Listed below are 10 crystals of space group P2/m that contain silicon with their lattice parameter c and density. All values were computed with PBEsol using Quantum ESPRESSO.

```
crystal        c (Å)  density (g/cm³)
Au3Pd2Si3Sb2  9.8397           10.338
Cd4SiGeO8     9.6598            7.196
Cu2Au3Pd2Si3  9.4647           11.125
Hf3SiO8       9.3676            8.461
SiGe2SnO8     8.9843            6.015
SiGe3O8       8.7398            5.758
TiSi3O8       8.6677            4.248
Si3Sn         8.0492            3.644
TiNi2RuSi8    7.4724            4.815
Si3Ge         6.6782            3.163
```

Crystals with a higher density tend to have a larger lattice parameter c as well. An exception is Cu2Au3Pd2Si3. With a higher density than Au3Pd2Si3Sb2 (11.125 g/cm³ and 10.338 g/cm³), it has the smaller lattice parameter c (9.4647 Å and 9.8397 Å). At the two ends of the range in lattice parameter c stand Au3Pd2Si3Sb2, with 9.8397 Å, and Si3Ge, with 6.6782 Å.